**Density of states near the Fermi level and substitution energy for a set of phosphorus-doped crystals**

We report the density of states near the Fermi level and substitution energy of 14 phosphorus-doped crystals. The values were obtained from PBE calculations in SIESTA.

```
crystal     crystal structure                                                               defect  DOS within 0.4 eV of the Fermi level (states/eV per atom)  substitution energy (eV)
Si9C                    I-4m2                                            P-doped, cell of 50 atoms                                                       0.10                    -0.026
Re2MoO9                  Cmmm                                            P-doped, cell of 24 atoms                                                       0.37                     6.740
GePb              zinc blende                                            P-doped, cell of 32 atoms                                                       0.18                     0.112
ZrTiN2                   R-3m                                            P-doped, cell of 28 atoms                                                       0.42                     3.425
W2C                     P-31m                                            P-doped, cell of 27 atoms                                                       0.59                     2.752
TaSiC2                 P6_3mc                                            P-doped, cell of 48 atoms                                                       0.29                     0.680
HfCdAu2Sn2                R3m                                            P-doped, cell of 24 atoms                                                       0.27                     0.604
ZnSiCS                    R3m                                            P-doped, cell of 28 atoms                                                       0.22                    -1.646
TiIrO4                   Pmmm                                            P-doped, cell of 24 atoms                                                       0.32                     5.840
Cu2Sb                  P4/nmm                                            P-doped, cell of 24 atoms                                                       0.29                     0.263
HfC                 rock salt                                            P-doped, cell of 32 atoms                                                       0.15                     0.538
PtIrO4                P-42_1m                                            P-doped, cell of 24 atoms                                                       0.54                     1.962
HfTi4N5                  C2/m                                            P-doped, cell of 30 atoms                                                       0.40                     3.925
Cu4SbAs                  P4mm  P-doped, +2.25% biaxial strain in the (001) plane, cell of 24 atoms                                                       0.32                     0.143
```

There is a tendency for the density of states near the Fermi level to be higher where the substitution energy is higher. P-doped Re2MoO9 and P-doped W2C run against this tendency. P-doped Re2MoO9 has the higher substitution energy of the two (6.740 eV against 2.752 eV), yet its density of states near the Fermi level is lower (0.37 states/eV per atom against 0.59 states/eV per atom). P-doped Re2MoO9 shows the highest substitution energy, 6.740 eV. At the other end, P-doped ZnSiCS has the lowest substitution energy, -1.646 eV.

The defects carry no charge. Their energies are referenced to the pure elements, with which atoms are exchanged.